Table of densities of states near the Fermi level: crystals that contain tungsten

I computed the densities of states near the Fermi level for 10 crystals that contain tungsten with rev-vdW-DF2, using CP2K, and collect the results in the following table. The structures used here had already been relaxed with r2SCAN. I obtained the mean atomic mass from the formula of each crystal, not from the calculations.

| crystal | structure | mean atomic mass (u) | DOS within 0.2 eV of the Fermi level (states/eV per atom) |
|---|---|---|---|
| Zr2WN3 | P-3m1 | 68.1 | 0.449 |
| NbWCN | Pm | 75.7 | 0.314 |
| TiWN | Cm | 81.9 | 0.370 |
| Al2WMo5 | P-4m2 | 89.7 | 0.444 |
| ZrWN | Cm | 96.4 | 0.343 |
| WB | Cmcm | 97.3 | 0.401 |
| CoCu4IrWMo | Amm2 | 98.1 | 0.968 |
| ZrWMo | Imma | 123.7 | 0.502 |
| HfWN | Cm | 125.4 | 0.313 |
| W2GeSn3 | Cm | 132.7 | 0.300 |

In this table CoCu4IrWMo has the highest density of states near the Fermi level, 0.968 states/eV per atom, and W2GeSn3 the lowest, 0.300 states/eV per atom. No clear tendency links the density of states near the Fermi level to the mean atomic mass among these crystals.